Computed mean nearest-neighbour distance, energy above the bulk and electron affinity across sheets that contain oxygen

Here we look at 12 sheets that contain oxygen. Their mean nearest-neighbour distance, energy above the bulk and electron affinity were calculated in CP2K 2026.2 with LDA, and the table below shows the results.

| crystal | form | mean nearest-neighbour distance (Å) | energy above the bulk (J/m²) | electron affinity (eV) |
|---|---|---|---|---|
| Si2CO2 | 3 layers | 1.6991 | 0.24 | 4.939 |
| Ge3Sb2O9 | 2 layers | 1.7598 | 0.80 | 2.255 |
| AlClO | single layer | 1.9907 | 0.15 | 1.781 |
| SnO2 | single layer | 2.0786 | 0.31 | 6.221 |
| CrBrO | single layer | 2.1042 | 0.16 | 4.882 |
| PbO | 2 layers | 2.1946 | 0.27 | 2.795 |
| SnO | 4 layers | 2.2074 | 0.50 | 4.411 |
| CdBiClO2 | 2 layers | 2.2240 | 0.86 | 4.196 |
| SnPbO2 | 2 layers | 2.2319 | 0.34 | 2.733 |
| LaBiS2O | single layer | 2.4942 | 0.53 | 4.633 |
| Tl2O | single layer | 2.5015 | 0.30 | 4.487 |
| LaIO | single layer | 2.7210 | 0.16 | 3.049 |

A plot of the energy above the bulk against the mean nearest-neighbour distance would show the points scattered without a clear trend. As for the energy above the bulk, the two ends of the range are marked by CdBiClO2 with 0.86 J/m² and by AlClO with 0.15 J/m².